Crystals that contain nickel: computed mean nearest-neighbour distance and bulk modulus

Listed here are the mean nearest-neighbour distance and bulk modulus of 11 crystals that contain nickel. All values were obtained from MACE-MPA-0 calculations run in MACE 0.3.16.

| crystal | mean nearest-neighbour distance (Å) | bulk modulus (GPa) |
|---|---|---|
| ZnFeCo2Ni4 (Pmm2) | 2.4923 | 181.1 |
| Zn3FeNi3Ge (P4mm) | 2.5197 | 122.5 |
| Mg2Ni (I4/mcm) | 2.6542 | 59.1 |
| Ni3Sn3Bi (Cm) | 2.6362 | 91.0 |
| NiPdRu2Si2 (P-6m2) | 2.4245 | 255.6 |
| Al10Ni3PtRh (Pm) | 2.4760 | 124.8 |
| Mn2CoNi12Pt (I4/mmm) | 2.5063 | 196.9 |
| Al4Ni3 (C2/m) | 2.4590 | 150.6 |
| Ni3Pd2Ir3Si8 (Cm) | 2.3603 | 171.4 |
| Co3NiTe4 (P2/m) | 2.6269 | 88.5 |
| Ni4SiGeO8 (F-43m) | 1.8316 | 220.5 |

The smallest mean nearest-neighbour distance is obtained for Ni4SiGeO8 (1.8316 Å) and the largest mean nearest-neighbour distance for Mg2Ni (2.6542 Å). Where a crystal has a higher bulk modulus than another, its mean nearest-neighbour distance is in most cases smaller. Exceptions exist, such as Mn2CoNi12Pt compared with Al4Ni3. The bulk modulus of Mn2CoNi12Pt (196.9 GPa) is higher than that of Al4Ni3 (150.6 GPa), but its mean nearest-neighbour distance (2.5063 Å) is larger than 2.4590 Å.